The maximum atomic spin moment, mean nearest-neighbour distance and density of states near the Fermi level of 10 films with (11-20) faces that contain cobalt were calculated with PBE in the unnamed plane-wave code and are tabulated below.

| crystal | crystal structure | film | max. spin moment of an atom (μB) | mean nearest-neighbour distance (Å) | DOS within 0.2 eV of the Fermi level (states/eV per atom) |
|---|---|---|---|---|---|
| CoAg(11-20) | – | 8 Å, Ag at the surface | 1.9 | 2.5071 | 1.11 |
| CoPt(11-20) | R-3m | 6.8 Å | 2.0 | 2.5347 | 1.25 |
| CoW(11-20) | WC type | 5.4 Å | 0.9 | 2.4738 | 1.14 |
| Co3Ag2Ru(11-20) | – | 8 Å, Ru at the surface | 2.0 | 2.5093 | 1.23 |
| Fe3Co2Ni(11-20) | P-3m1 | 4.0 Å | 2.9 | 2.3767 | 0.77 |
| Co2Ni3Cu2(11-20) | R3m | 5.0 Å | 1.9 | 2.4040 | 1.26 |
| Co2Pt3Ir(11-20) | – | 8 Å, Ir at the surface | 2.0 | 2.5808 | 1.29 |
| Co2NiPt3(11-20) | – | 8 Å, Ni at the surface | 2.0 | 2.5671 | 1.37 |
| CoCu(11-20) | WC type | 5.0 Å | 1.9 | 2.3842 | 1.05 |
| FeCo(11-20) | R-3m | 6.3 Å | 2.9 | 2.4291 | 1.27 |

Co2Pt3Ir(11-20) has the largest mean nearest-neighbour distance in the table, at 2.5808 Å, and Fe3Co2Ni(11-20) the smallest, at 2.3767 Å. Density of states near the Fermi level and mean nearest-neighbour distance tend to rise together, a higher density of states near the Fermi level mostly going with a larger mean nearest-neighbour distance. The tendency does not hold for Co2Ni3Cu2(11-20) and CoAg(11-20): the density of states near the Fermi level of Co2Ni3Cu2(11-20) is higher (1.26 states/eV per atom against 1.11 states/eV per atom), while its mean nearest-neighbour distance is smaller (2.4040 Å against 2.5071 Å).